## Crystals that contain gallium and their computed volume per atom and minimum direct gap

For 16 crystals that contain gallium, we calculated volume per atom and minimum direct gap with PBEsol as implemented in SIESTA, and the results are collected below. The mean atomic mass column is not a result of the calculations but follows from the formula.

| crystal | structure | volume per atom (Å³) | mean atomic mass (u) | minimum direct gap (eV) |
|---|---|---|---|---|
| Sc2GaInO6 | R3 | 11.5 | 37 | 3.23 |
| GaB2N3 | Imm2 | 7.5 | 22 | 3.09 |
| GaN | P4_2/mnm | 12.1 | 42 | 1.89 |
| Al2GaInN4 | Pm | 11.9 | 37 | 1.87 |
| LuGa2InO6 | P-3m1 | 11.9 | 53 | 1.72 |
| Sc3GaN4 | R-3m | 10.8 | 33 | 1.52 |
| AlGa3P4 | P3m1 | 20.5 | 45 | 1.44 |
| AlGaHgTe4 | I-4 | 31.1 | 115 | 1.16 |
| AlGa2In2N5 | R-3m | 10.6 | 47 | 1.14 |
| ScGa4InN6 | P3m1 | 12.7 | 44 | 0.99 |
| K2NaGaAs2 | Ibam | 27.1 | 53 | 0.93 |
| Ga3InP4 | P3m1 | 21.7 | 56 | 0.83 |
| Ga2HgTe4 | I-4 | 30.9 | 121 | 0.77 |
| Ga2AsP | P3m1 | 21.8 | 61 | 0.76 |
| AlGa2As3 | P3m1 | 23.3 | 65 | 0.69 |
| ScAl2GaN4 | P4mm | 9.5 | 28 | 0.66 |

The mean atomic mass and the volume per atom tend to go up together: where the mean atomic mass is higher, the volume per atom is mostly larger as well. The tendency does not hold for AlGa2In2N5 compared with Al2GaInN4. Although the mean atomic mass of AlGa2In2N5 is higher, at 47 u against 37 u, its volume per atom of 10.6 Å³ is smaller than the 11.9 Å³ of Al2GaInN4. Taking the 7 crystals that contain nitrogen on their own gives a mean volume per atom of 10.7 Å³, against 22.2 Å³ for the others. At one end of the volume per atom range we find AlGaHgTe4 with 31.1 Å³, and at the other end GaB2N3 with 7.5 Å³.